**A computational survey of change in volume per atom and distance to the site's neighbours in point defects in crystals that contain cadmium**

Here I report calculated change in volume per atom and distance to the site's neighbours for 17 point defects in crystals that contain cadmium. All values come from PET-OMat-S calculations carried out in UPET.

| crystal | crystal structure | defect | change in volume (%) | mean distance to neighbours (Å) |
|---|---|---|---|---|
| CdSe | zinc blende | Ga-doped, cell of 32 atoms | -0.8 | 2.500 |
| Zn3CdSO3 | Pm | Sb-doped, +1.5% biaxial strain in the (001) plane, cell of 32 atoms | 1.0 | 2.365 |
| ZnCd3Se2S2 | Pmm2 | 12.5% As | 1.1 | 2.581 |
| Cr2CdSe4 | spinel | Ga-doped, cell of 28 atoms | -1.2 | 2.526 |
| CdSnB4 | Pmmm | 25% As | -2.1 | 2.742 |
| ZnCdTeSe | P3m1 | 12.5% Sb | -0.2 | 2.713 |
| Mg2CdO3 | Immm | 6.67% F | 2.0 | 2.367 |
| Zn2CdO3 | Cm | 25% Mn | 2.3 | 2.076 |
| ZnCd2S3 | P3m1 | 5.56% P | 0.2 | 2.481 |
| CdS | I-4m2 | Li-doped, +2% biaxial strain in the (001) plane, cell of 32 atoms | -1.3 | 2.479 |
| ZnCdSn2O6 | R3 | Cr-doped, cell of 40 atoms | -1.1 | 2.040 |
| CdSiP2 | I-42d | Se-doped, cell of 40 atoms | 0.4 | 2.682 |
| MgCd2Te2Se | P3m1 | Bi-doped, cell of 24 atoms | 2.7 | 2.857 |
| Cd4Hg2Se3S3 | P3m1 | 16.7% Ga | -0.9 | 2.369 |
| BaCd2As2 | P-3m1 | 25% Al | -1.6 | 2.717 |
| Cd2HgS3 | P3m1 | 12.5% In | 0.6 | 2.538 |
| Cd3Te2Se | P31m | 25% As | -3.8 | 2.630 |

Sorting the crystals by change in volume per atom reveals no clear pattern in the distance to the site's neighbours. The distance to the site's neighbours ranges from 2.040 Å for Cr-doped ZnCdSn2O6 to 2.857 Å for Bi-doped MgCd2Te2Se.